I ran r2SCAN calculations in GPAW for 9 crystals that contain molybdenum, and the table gives their maximum atomic spin moments. The crystal structures used here had been relaxed beforehand with PBE. Unlike the other columns, the mean atomic mass follows from the formula alone and needs no calculation.

```
crystal         structure  max. spin moment of an atom (μB)  mean atomic mass (u)
LiMoP2O8               P3                               0.9                    24
LiMoP2O8           P2_1/c                               0.9                    24
MoSO         half-Heusler                               1.8                    48
FeMoB                Fmmm                               2.6                    54
TiAlCoMo            F-43m                               1.9                    57
NiMoSi       half-Heusler                               1.3                    61
Ga2Fe3Mo3C2         P-4m2                               2.4                    62
Co6WMo              P-6m2                               0.8                    79
RuMo            CsCl type                               0.7                    99
```

In this set, FeMoB has the largest maximum atomic spin moment and RuMo the smallest maximum atomic spin moment, with values of 2.6 μB and 0.7 μB. In this table, the mean atomic mass and the maximum atomic spin moment show no clear relation. The mean atomic mass hardly differs between NiMoSi (61 u) and Ga2Fe3Mo3C2 (62 u), while the maximum atomic spin moment does: 1.3 μB against 2.4 μB.